Crystals of space group P4/mmm that contain antimony: density of states near the Fermi level, formation energy and volume per atom

This table contains calculated density of states near the Fermi level, formation energy and volume per atom for 15 crystals of space group P4/mmm that contain antimony. Method: PBE. Program: VASP 6.6.1. Mean atomic mass: obtained from the formula, not computed.

```
crystal     DOS within 0.2 eV of the Fermi level (states/eV per atom)  formation energy (eV/atom)  mean atomic mass (u)  volume per atom (Å³)
Ba2SbI                                                          0.166                       -1.36                 130.8                 45.15
SnSb                                                            0.559                        0.02                 120.2                 29.71
Sc2AlGaSb4                                                      0.511                       -0.37                  84.2                 25.47
MgCuSbBr                                                        0.610                       -0.20                  72.4                 23.43
Li2PbSbN                                                        0.653                        0.02                  71.4                 18.29
Pt6PbSb                                                         0.551                       -0.10                 187.4                 17.35
GaPt6Sb                                                         0.418                       -0.31                 170.2                 16.16
Cu6SnSb                                                         0.291                        0.06                  77.7                 14.81
TaPb2SbO6                                                       0.185                       -1.61                  81.3                 14.72
NbSn2SbO6                                                       0.222                       -1.46                  54.8                 14.34
Ca2TaSbO6                                                       0.148                       -2.28                  47.9                 14.33
Ca2CuSbO4                                                       0.222                       -1.69                  41.2                 13.99
Ca2TiSbO6                                                       0.115                       -2.46                  34.6                 12.94
Sr2VSbO6                                                        0.259                       -2.31                  44.4                 12.94
Ca2FeSbO6                                                       0.300                       -1.98                  35.4                 12.32
```

Ca2TiSbO6 has the lowest formation energy in the table, at -2.46 eV/atom. The highest formation energy, 0.06 eV/atom, is found for Cu6SnSb. A larger volume per atom mostly goes with a higher formation energy in this set.

Against the trend, Ba2SbI, although its volume per atom (45.15 Å³) is larger than that of Cu6SnSb (14.81 Å³), has a formation energy of -1.36 eV/atom, which is lower than the 0.06 eV/atom of Cu6SnSb. Cu6SnSb and TaPb2SbO6 have nearly the same volume per atom (14.81 Å³ and 14.72 Å³), but their formation energy differs clearly: 0.06 eV/atom and -1.61 eV/atom. Mean formation energy: -1.97 eV/atom for the 7 crystals that contain oxygen, -0.28 eV/atom for the rest.